For 13 point defects in crystals that contain niobium, I calculated the distance to the site's neighbours and substitution energy with SevenNet-0 in SevenNet. The results are in the table below.

```
crystal,crystal structure,defect,mean distance to neighbours (Å),substitution energy (eV)
Nb2SnC,P6_3/mmc,"As-doped, cell of 32 atoms",3.080,-0.5
Nb3Sn,Pm-3n,"Cr-doped, cell of 32 atoms",3.070,0.6
Nb3Si,Pm-3n,"Ta-doped, cell of 32 atoms",2.983,0.0
NbPbS2,P6_3/mmc,"Te-doped, cell of 32 atoms",2.753,1.1
TaNbC,P2/m,"Sn-doped, cell of 24 atoms",2.590,2.8
Hf2Ta3NbC6,Pm,"F-doped, cell of 24 atoms",2.446,-2.0
Nb3CN2,P-6m2,"O-doped, cell of 24 atoms",2.303,-3.2
Nb5C2N3,Cm,"Hf-doped, cell of 30 atoms",2.279,-0.9
Nb6AlSiC4,P-6m2,"B-doped, cell of 48 atoms",2.268,0.0
TaNb3C4,Pm-3m,"W-doped, cell of 32 atoms",2.250,1.9
TaNb5C6,R32,"B-doped, cell of 24 atoms",2.241,0.8
Ba2ZrNbO6,P4/mmm,"N-doped, cell of 40 atoms",2.011,2.4
NbPO5,P4/nmm,"Si-doped, cell of 28 atoms",1.629,0.1
```

The substitution energy does not follow the distance to the site's neighbours in any clear way here. The distance to the site's neighbours ranges from 1.629 Å for Si-doped NbPO5 to 3.080 Å for As-doped Nb2SnC.

The defects in question are neutral. In computing their energies, atoms are taken to be exchanged with the pure elements.